Change in volume per atom, distance to the site's neighbours and substitution energy for gallium-doped crystals, as calculated

For 12 gallium-doped crystals, the table gives the change in volume per atom, distance to the site's neighbours and substitution energy. These are calculated values, obtained with SevenNet-0 in SevenNet.

```
crystal	crystal structure	defect	change in volume (%)	mean distance to neighbours (Å)	substitution energy (eV)
HfNi2Si2	I4/mmm	Ga-doped, cell of 25 atoms	0.89	2.3531	0.9
Zn2SiO4	I-42d	Ga-doped, cell of 28 atoms	0.21	1.9169	0.4
Al4CuPt	R-3m	Ga-doped, cell of 24 atoms	0.19	2.7809	0.2
Si2Ge	P-3m1	Ga-doped, +1% biaxial strain in the (0001) plane, cell of 24 atoms	0.01	2.4196	0.2
Al2PbO4	Ama2	Ga-doped, cell of 42 atoms	0.63	1.8558	2.9
TiTaAl6	P4/mmm	Ga-doped, cell of 32 atoms	0.00	2.8505	0.2
MgZn2O3	P3m1	Ga-doped, cell of 24 atoms	1.56	1.9227	0.0
GeSn	zinc blende	Ga-doped, cell of 32 atoms	-1.82	2.5201	-0.2
Zr2InC	P6_3/mmc	Ga-doped, cell of 32 atoms	-0.78	3.2529	-0.1
RhSn2	I4/mcm	Ga-doped, cell of 24 atoms	-1.25	3.2200	-0.1
Li9Al4	C2/m	Ga-doped, cell of 26 atoms	-0.52	2.9209	-0.4
Si3Ge4Sn	R3m	Ga-doped, cell of 32 atoms	0.44	2.4634	-0.1
```

Crystals with a larger distance to the site's neighbours mostly have a smaller change in volume per atom. Ga-doped Li9Al4 and Ga-doped GeSn go against this. Although Ga-doped Li9Al4 has the larger distance to the site's neighbours of the two (2.9209 Å and 2.5201 Å), its change in volume per atom of -0.52 % is larger than the -1.82 % of Ga-doped GeSn.

Each defect is neutral, and its energy assumes that atoms are exchanged with the pure elements.